Table of effective hole mass, density and lattice parameter a for crystals of space group P31m that contain selenium

We calculated the effective hole mass, density and lattice parameter a of 14 crystals of space group P31m that contain selenium with PBEsol, using VASP, and the results are given below.

```
crystal         hole mass (mₑ)  density (g/cm³)  a (Å)
Pb3SeS2                  0.237              6.5  8.669
Zn6Te5Se                 0.223              5.7  7.330
Mg3Hg3Se5S               0.164              5.7  7.379
ZnBe3Cd2Te3Se3           0.312              5.4  7.038
Mg3Hg3SeS5               0.257              5.2  7.149
Cd12TeSe2S9              0.254              5.1  7.262
Zn6Cd6Te2SeS9            0.276              4.9  7.018
Zn6Cd6TeSe2S9            0.296              4.9  6.967
Mg3Zn5CdSe9              0.278              4.7  7.080
Zn3SeS2                  0.355              4.6  6.665
Mg3Zn3Te5Se              0.324              4.6  7.520
Mg3Zn2CdSe6              0.328              4.3  7.186
Mg3SeS2                  0.661              2.5  7.082
Mg6SeS5                  0.639              2.3  7.028
```

As a tendency, crystals with a larger effective hole mass showed a lower density. This did not hold for ZnBe3Cd2Te3Se3 and Zn6Cd6Te2SeS9. ZnBe3Cd2Te3Se3 had a larger effective hole mass (0.312 mₑ, against 0.276 mₑ for Zn6Cd6Te2SeS9), and yet its density was higher: 5.4 g/cm³ against 4.9 g/cm³. The lowest density in the table belonged to Mg6SeS5 (2.3 g/cm³), the highest to Pb3SeS2 (6.5 g/cm³). Averaged over the 7 crystals that contain magnesium, the density was 4.2 g/cm³, compared with 5.3 g/cm³ for the others.